# Table of outward shift of the neighbours, maximum shift of a host atom, maximum gap near the Fermi level and defect formation energy for point defects in crystals that contain silicon

This data set lists the outward shift of the neighbours, maximum shift of a host atom, maximum gap near the Fermi level and defect formation energy of 8 point defects in crystals that contain silicon. All values were calculated with r2SCAN in the unnamed plane-wave code.

| crystal | crystal structure | defect | mean outward shift of neighbours (Å) | max. shift of a host atom (Å) | max. gap near the Fermi level (eV) | defect formation energy (eV) |
|---|---|---|---|---|---|---|
| In2CdSiAs4 | I-42m | As vacancy, cell of 31 atoms | -0.3 | 0.8 | 0.40 | 2.9 |
| Si3GeO8 | C2 | O vacancy (site 3 of 4), cell of 23 atoms | -0.3 | 0.8 | 5.27 | 5.4 |
| SiGeSnN4 | Pm | Ge-on-Sn antisite (site 1 of 2), cell of 28 atoms | -0.2 | 0.3 | 2.20 | -1.6 |
| In2SiGeO7 | Cm | O vacancy (site 2 of 5), cell of 32 atoms | -0.2 | 0.7 | 2.74 | 3.7 |
| SiGe3O8 | P2/m | Si-on-Ge antisite (site 2 of 2), cell of 48 atoms | -0.1 | 0.1 | 3.22 | -3.1 |
| SiSn3C4 | P-43m | C vacancy, cell of 31 atoms | -0.1 | 0.1 | 1.17 | 2.0 |
| Si2Sn | C2/m | Sn-on-Si antisite (next to 3 Si and 1 Sn), cell of 36 atoms | 0.2 | 0.2 | 0.48 | 0.3 |
| Si3SnC4 | P-43m | Si-on-C antisite, cell of 64 atoms | 0.2 | 0.3 | 1.28 | 3.3 |

Within this table, maximum gap near the Fermi level and outward shift of the neighbours show no clear relationship.